# Minimum direct gap and ionisation energy calculated for films that contain antimony

Using GPAW with HSE06@PBE, we calculated the minimum direct gap and ionisation energy of 17 films that contain antimony. The table summarizes the values. Before these calculations, the structures were relaxed with r2SCAN.

| crystal | crystal structure | film | minimum direct gap (eV) | ionisation energy (eV) |
|---|---|---|---|---|
| NaMgSb(100) | P4/nmm | 11.5 Å | 1.45 | 4.50 |
| Al2GaSbAs2(100) | I-4m2 | 8.4 Å | 1.69 | 5.22 |
| NaSbO3(100) | Pnma | 5.5 Å | 2.97 | 7.42 |
| AlGa2Sb2As(100) | Imm2 | 8.6 Å | 1.08 | 4.97 |
| KSb2(010) | C2/m | 6.3 Å | 0.23 | 2.51 |
| AlSb(11-20) | wurtzite | 4.4 Å | 2.20 | 5.67 |
| Al2SbP(11-20) | P3m1 | 14.3 Å | 1.58 | 5.03 |
| NaSbO2(001) | C2/c | 8.7 Å | 3.04 | 5.33 |
| AlInSbP(11-20) | R3m | 6.4 Å | 1.10 | 5.43 |
| Al2SbAs(110) | – | 9 Å, As at the surface | 1.60 | 5.32 |
| InAlSb2(11-20) | P3m1 | 6.7 Å | 1.52 | 5.28 |
| Al2GaInSb2P2(010) | Cm | 6.2 Å | 1.35 | 5.25 |
| BaCdSbF(100) | P4/nmm | 6.8 Å | 0.96 | 3.47 |
| BSbO4(110) | I4_1/amd | 8.9 Å | 3.37 | 9.50 |
| GaAlSb2(010) | Pmc2_1 | 15.0 Å | 1.28 | 4.89 |
| Al2GaSb2As(100) | Imm2 | 4.3 Å | 2.29 | 5.58 |
| Al5SbAs3P(010) | Cm | 6.1 Å | 1.03 | 5.65 |

In most cases, a larger minimum direct gap goes together with a higher ionisation energy. Comparing Al2GaSbAs2(100) with Al5SbAs3P(010) shows an exception. The minimum direct gap of Al2GaSbAs2(100) is larger (1.69 eV against 1.03 eV), while its ionisation energy is lower (5.22 eV against 5.65 eV).